Computed values: formation energy and density of states near the Fermi level of crystals of space group Cm

GPAW 26.7.0 was used with PBE+D3(BJ) to calculate the formation energy and density of states near the Fermi level of 16 crystals of space group Cm. The table gives the results.

| crystal | formation energy (eV/atom) | DOS within 0.2 eV of the Fermi level (states/eV per atom) |
|---|---|---|
| Hf2Br3Cl3 | −1.630 | 0.67 |
| Ti2As3P2Cl3 | −0.585 | 0.55 |
| NbWTe4 | −0.262 | 0.52 |
| NbWSe4 | −0.708 | 0.49 |
| TaWSe4 | −0.680 | 0.49 |
| ReMoP2Cl2 | −0.150 | 0.48 |
| NbWSeS3 | −0.987 | 0.45 |
| NbWS4 | −1.075 | 0.45 |
| TiWSe2S2 | −0.907 | 0.44 |
| Ti2As3P2I3 | −0.353 | 0.41 |
| NbWO4 | −2.090 | 0.34 |
| Y2BBr2N | −1.501 | 0.34 |
| Hf2TaSe4S2 | −1.250 | 0.30 |
| NbWN2Cl2 | −0.571 | 0.30 |
| Hf2TiTe3Se3 | −1.015 | 0.28 |
| As2P5Cl3 | −0.106 | 0.23 |

No clear trend links the formation energy to the density of states near the Fermi level in these crystals. For Hf2Br3Cl3, the density of states near the Fermi level is 0.67 states/eV per atom. No other crystal here reaches that. At the other end stands As2P5Cl3, with 0.23 states/eV per atom.